### A table of change in volume per atom and distance to the site's neighbours for point defects in crystals that contain sulfur

Calculations with SCAN+rVV10 in VASP provide the change in volume per atom and distance to the site's neighbours of the 7 point defects in crystals that contain sulfur gathered in the table below.

```
crystal    crystal structure                      defect  change in volume (%)  mean distance to neighbours (Å)
Cu2ZnSnS4              I-42m  Lu-doped, cell of 32 atoms                  0.72                             2.51
TiS3                  P2_1/m  Te-doped, cell of 32 atoms                  2.66                             2.38
GaS                 P6_3/mmc                       25% C                 −5.88                             2.20
TiS2                I4_1/amd  Sb-doped, cell of 24 atoms                  3.19                             2.56
AlAgS2                  P3m1                      25% Se                  3.97                             2.48
TaS2                P6_3/mmc  Cl-doped, cell of 24 atoms                  0.27                             2.59
ScZrAgS4                Imma  Cl-doped, cell of 28 atoms                  0.25                             2.75
```

The change in volume per atom and the distance to the site's neighbours of these crystals do not appear to be related in any clear way. The changes in volume per atom range from −5.88 % for GaS with 25% C up to 3.97 % for AlAgS2 with 25% Se.